Comparing crystals with the cubic perovskite structure by volume per atom, maximum zone-centre phonon frequency without LO shift and minimum optical phonon frequency

Each of the 11 crystals with the cubic perovskite structure in this table comes with its volume per atom, maximum zone-centre phonon frequency without LO shift and minimum optical phonon frequency, as calculated with SevenNet-l3i5 in SevenNet 0.13.0.

```
crystal  volume per atom (Å³)  max. phonon at Γ, no LO shift (cm⁻¹)  min. optical phonon at Γ (cm⁻¹)
NbPbO3                 13.951                                 470.9                             45.1
BaSiO3                 11.310                                 488.3                           -259.2
GaCoO3                 10.053                                 571.8                           -321.0
CaTaO3                 13.037                                 635.3                            -90.6
KTaO3                  13.118                                 508.1                            -59.7
LaNbO3                 13.716                                 663.8                            -61.7
InCoO3                 10.211                                 631.0                           -168.7
KZnF3                  14.060                                 388.5                            113.1
SrRuSe3                25.578                                 175.9                           -126.4
KPbCl3                 36.968                                 126.9                            -50.8
AlCoO3                  9.522                                 666.1                           -416.6
```

No crystal in the table exceeds the volume per atom of KPbCl3, at 36.968 Å³, and none falls below that of AlCoO3, at 9.522 Å³. A higher minimum optical phonon frequency mostly comes with a larger volume per atom.

The trend does not hold for KTaO3 and SrRuSe3. With -59.7 cm⁻¹ against -126.4 cm⁻¹, KTaO3 is the one whose minimum optical phonon frequency is higher, but its volume per atom is smaller (13.118 Å³ against 25.578 Å³). The 8 crystals that contain oxygen have a mean volume per atom of 11.865 Å³, compared with 25.535 Å³ for the rest. The series AlCoO3 9.522 Å³, GaCoO3 10.053 Å³, InCoO3 10.211 Å³ changes just one element, moving down a group, and the volume per atom increases at every step. Phonon frequencies below zero in the table are really imaginary ones, listed as negative numbers for convenience. Wherever they appear, the structure as given is not stable.